### Maximum atomic spin moment and maximum gap near the Fermi level in a set of point defects in crystals that contain oxygen

For 12 point defects in crystals that contain oxygen, the maximum atomic spin moment and maximum gap near the Fermi level were calculated with PBE+U, using SIESTA, and the results are collected in the following table. The calculations use structures that had previously been relaxed with PBEsol.

| crystal | crystal structure | defect | max. spin moment of an atom (μB) | max. gap near the Fermi level (eV) |
|---|---|---|---|---|
| BaTiO3 | R3m | 4.76% N | 0.7 | 1.42 |
| CuCrO2 | C2/m | Pb-doped, cell of 32 atoms | 2.8 | 0.93 |
| InFe3O6 | R3 | O vacancy (site 2 of 2), cell of 39 atoms | 4.2 | 0.53 |
| Li2WO4 | spinel | Ta-doped, cell of 28 atoms | 0.2 | 4.40 |
| Na3CuO2 | Ibam | Cu vacancy, cell of 23 atoms | 0.2 | 1.45 |
| Li4GeO4 | Cmcm | Al-doped, cell of 36 atoms | 0.2 | 4.18 |
| HfTiO4 | I-4m2 | Ga-doped, −1.6% biaxial strain in the (001) plane, cell of 30 atoms | 0.1 | 3.08 |
| TiO2 | P4_2/mnm | Cl-doped, cell of 24 atoms | 0.4 | 1.52 |
| Mn2ZnO4 | I4_1/amd | Li interstitial, cell of 29 atoms | 4.1 | 0.68 |
| MnCr2O4 | spinel | Cr vacancy, cell of 27 atoms | 4.5 | 1.32 |
| La3FeO6 | R3 | P-doped, cell of 30 atoms | 4.1 | 0.54 |
| CaCO3 | R-3c | 16.7% Cu | 0.7 | 2.79 |

The largest maximum atomic spin moment is found for the Cr vacancy in MnCr2O4 and the smallest for Ga-doped HfTiO4. On the whole, the crystals with the larger maximum atomic spin moment are those with the smaller maximum gap near the Fermi level. The Cr vacancy in MnCr2O4 and P-doped La3FeO6 form an exception: with maximum atomic spin moment values of 4.5 μB and 4.1 μB, the maximum gap near the Fermi level of the Cr vacancy in MnCr2O4 (1.32 eV) is larger than that of P-doped La3FeO6 (0.54 eV). Likewise, Ta-doped Li2WO4 has a larger maximum atomic spin moment than Ga-doped HfTiO4, 0.2 μB as opposed to 0.1 μB, but its maximum gap near the Fermi level of 4.40 eV is larger than that of Ga-doped HfTiO4, which is 3.08 eV. Averaged over the 3 crystals that contain titanium, the maximum atomic spin moment is 0.4 μB. For the remaining crystals the mean is 2.3 μB.